## Crystals of space group P-4m2 that contain sulfur: calculated density and lattice parameter a

Gathered in the table are 9 crystals of space group P-4m2 that contain sulfur, together with their density and lattice parameter a as calculated with MACE 0.3.16 using MACE-MPA-0+D3(BJ). The mean atomic mass requires no calculation, since it is fixed by the formula of each crystal.

```
crystal	density (g/cm³)	a (Å)	mean atomic mass (u)
Bi2SBr2O	7.388	4.267	104.30
Bi2SI2O	7.341	4.291	119.97
Hf3TiS8	6.015	4.290	69.98
InAgS2	4.902	3.990	71.70
In2CuAgS4	4.845	3.948	66.16
Zr3HfS8	4.843	4.374	59.05
CuInS2	4.768	3.911	60.62
CdZnS2	4.526	3.943	60.48
MgZnS2	3.057	3.889	38.45
```

The density spans the range from 3.057 g/cm³ for MgZnS2 to 7.388 g/cm³ for Bi2SBr2O. On the whole, the density and the mean atomic mass rise together: where the density is higher, the mean atomic mass is usually higher too. A counterexample is provided by Bi2SBr2O, whose density is higher than that of Bi2SI2O (7.388 g/cm³ against 7.341 g/cm³) while its mean atomic mass is lower (104.30 u against 119.97 u).